Computed mean nearest-neighbour distance and density for a set of crystals that contain germanium

We calculated the mean nearest-neighbour distance and density of 11 crystals that contain germanium with PET-OMAD-S, using UPET, and the results are collected in the following table. Unlike the other columns, the mean atomic mass is determined by the formula alone and is not a result of the calculations.

| crystal | mean nearest-neighbour distance (Å) | density (g/cm³) | mean atomic mass (u) |
|---|---|---|---|
| Ta2SiGe3 (C2) | 2.61 | 10.896 | 101 |
| ZnGeAs2 (P-4m2) | 2.43 | 5.322 | 72 |
| TaSiGe2 (P-4m2) | 2.43 | 6.497 | 89 |
| TiTaSi2Ge2 (C2) | 2.57 | 8.018 | 72 |
| CaMg7Ge4 (P-43m) | 2.78 | 3.088 | 42 |
| ScNbGe4 (F222) | 2.68 | 7.129 | 71 |
| NiPdGe (P4/nmm) | 2.39 | 9.928 | 79 |
| GeSnTe2 (C2/m) | 3.01 | 6.571 | 112 |
| CaBe2Ge2 (P4/nmm) | 2.47 | 4.357 | 41 |
| PtGe2 (P6/mmm) | 2.68 | 11.311 | 113 |
| Ba3Ge2B6O16 (P-1) | 1.60 | 4.578 | 33 |

Among the crystals considered, PtGe2 has the highest density (11.311 g/cm³) and CaMg7Ge4 the lowest (3.088 g/cm³). The data suggest that the density is generally higher in crystals whose mean atomic mass is higher. Not all crystals follow this pattern. The mean atomic mass is higher for GeSnTe2 (112 u) than for NiPdGe (79 u), whereas the density of GeSnTe2 (6.571 g/cm³) is lower than that of NiPdGe (9.928 g/cm³). The lower density of GeSnTe2 relative to NiPdGe, despite its heavier atoms, follows from its larger volume per atom: 28.21 Å³ for GeSnTe2 and 13.25 Å³ for NiPdGe. Density being the ratio of mean atomic mass to volume per atom, no further explanation is needed. Another departure concerns TaSiGe2, whose mean atomic mass of 89 u exceeds the 72 u of TiTaSi2Ge2, while its density of 6.497 g/cm³ is lower than the 8.018 g/cm³ obtained for TiTaSi2Ge2. Heavier atoms would by themselves raise the density of TaSiGe2. However, its volume per atom of 22.64 Å³, compared with 14.85 Å³ for TiTaSi2Ge2, more than compensates, and as density is the mean atomic mass divided by the volume per atom, TaSiGe2 ends up the less dense crystal.